For 12 crystals of space group I-4m2 that contain phosphorus, we worked out the band gaps. The method was LDA, and the program was SIESTA. The table shows the values. The crystal structures were relaxed with PBEsol before these calculations. The mean atomic mass is not a calculated result. It follows from the formula.

```
crystal     band gap (eV)  mean atomic mass (u)
AlIn2SbP2           0.393                    73
B7PN6               0.000                    14
AlGa4As3P2          1.224                    59
Ga5SbP4             0.715                    59
Al2InAs2P           1.205                    58
Al3Ga2As4P          1.171                    55
Ga2InP3             1.200                    58
AlGa2SbP2           0.472                    58
Al5As4P             1.375                    47
AlB2SbP2            0.203                    39
Al2GaP3             1.445                    36
Al2BP3              0.733                    26
```

In the table, the band gap ranges from 0.000 eV for B7PN6 to 1.445 eV for Al2GaP3. So Al2GaP3 has the largest band gap and B7PN6 the smallest band gap. There is no clear trend between mean atomic mass and band gap in this set of crystals. AlGa4As3P2 and AlGa2SbP2 have almost the same mean atomic mass, 59 u and 58 u. But their band gap is clearly different: 1.224 eV for AlGa4As3P2 and 0.472 eV for AlGa2SbP2.